# Calculated band gap, electron affinity and ionisation energy of films with (110) faces

For 10 films with (110) faces, the band gap, electron affinity and ionisation energy were obtained from r2SCAN calculations carried out with GPAW 26.7.0, and the results are collected in the following table.

| crystal | crystal structure | film | band gap (eV) | electron affinity (eV) | ionisation energy (eV) |
|---|---|---|---|---|---|
| SnO2(110) | rutile | 13.5 Å | 1.4 | 6.44 | 7.8 |
| AgGaS2(110) | I-42d | 8.0 Å | 2.1 | 4.07 | 6.2 |
| RbKIBr(110) | P4/mmm | 6.9 Å | 4.8 | 1.22 | 6.0 |
| H4BrN(110) | P-43m | 11.2 Å | 4.4 | 1.46 | 5.9 |
| AlAs(110) | zinc blende | 12.2 Å | 1.4 | 4.23 | 5.6 |
| Cs2IBr(110) | P4/mmm | 9.3 Å | 4.3 | 1.01 | 5.3 |
| HgTe(110) | zinc blende | 13.8 Å | 0.7 | 4.45 | 5.1 |
| InSb(110) | zinc blende | 11.5 Å | 0.8 | 3.90 | 4.8 |
| SiGe(110) | zinc blende | 9.9 Å, H-capped | 1.3 | 3.33 | 4.6 |
| NbN(110) | I4_1md | 7.1 Å | 0.2 | 2.55 | 2.8 |

Among the crystals in the table, RbKIBr(110) has the largest band gap, at 4.8 eV, while NbN(110) has the smallest, at 0.2 eV. As a rule, those crystals whose ionisation energy is higher also have a band gap that is larger. An exception is SnO2(110) compared with H4BrN(110). Its ionisation energy is higher: 7.8 eV versus 5.9 eV. Its band gap is smaller: 1.4 eV versus 4.4 eV. Similarly, whereas HgTe(110) has a higher ionisation energy than SiGe(110) (5.1 eV and 4.6 eV respectively), the band gap of HgTe(110) is smaller than that of SiGe(110), with values of 0.7 eV and 1.3 eV. A mean band gap of 4.5 eV is found for the 3 entries that contain bromine, against 1.1 eV for the rest of the table.